**Calculated defect formation energy, outward shift of the neighbours and maximum shift of a host atom of scandium vacancies**

Calculations with PET-OMat-S, run in UPET, provide the defect formation energy, outward shift of the neighbours and maximum shift of a host atom of the 11 scandium vacancies below.

| crystal | crystal structure | defect | defect formation energy (eV) | mean outward shift of neighbours (Å) | max. shift of a host atom (Å) |
|---|---|---|---|---|---|
| ScGaO3 | R3c | Sc vacancy, cell of 39 atoms | 12.988 | 0.20 | 0.4 |
| ScPd3 | Cu3Au type | Sc vacancy, cell of 31 atoms | 1.204 | -0.03 | 0.0 |
| ScAl2BiO6 | R3 | Sc vacancy, cell of 39 atoms | 10.527 | 0.24 | 0.3 |
| ScCo2 | cubic Laves | Sc vacancy, cell of 23 atoms | 1.575 | -0.04 | 0.3 |
| Sc5PN4 | R-3m | Sc vacancy (site 3 of 3), cell of 29 atoms | 6.038 | 0.16 | 0.2 |
| Sc5Si3 | P6_3/mcm | Sc vacancy (8-fold site), cell of 31 atoms | 2.551 | -0.01 | 0.2 |
| Sc2AlN3 | P-3m1 | Sc vacancy (site 3 of 3), cell of 47 atoms | 9.048 | 0.11 | 0.1 |
| ScIr2 | cubic Laves | Sc vacancy, cell of 23 atoms | 1.448 | -0.03 | 0.2 |
| ScAuGe | P6_3mc | Sc vacancy, cell of 35 atoms | 2.274 | -0.04 | 0.2 |
| ScAl2N3 | P3m1 | Sc vacancy, cell of 23 atoms | 8.947 | 0.15 | 0.2 |
| YSc2N3 | P-3m1 | Sc vacancy (site 2 of 3), cell of 35 atoms | 9.184 | 0.18 | 0.2 |

The 3 crystals that contain aluminium have a mean outward shift of the neighbours of 0.17 Å, the others a mean of 0.05 Å. As a rule, the defect formation energy is higher where the outward shift of the neighbours is larger, with some exceptions. Against the trend, the defect formation energy of the Sc vacancy in ScPd3 is lower than that of the Sc vacancy in ScCo2, 1.204 eV against 1.575 eV, although its outward shift of the neighbours is larger, -0.03 Å against -0.04 Å.

The defects considered are neutral. Their energies take the pure elements as the reservoir for exchanged atoms.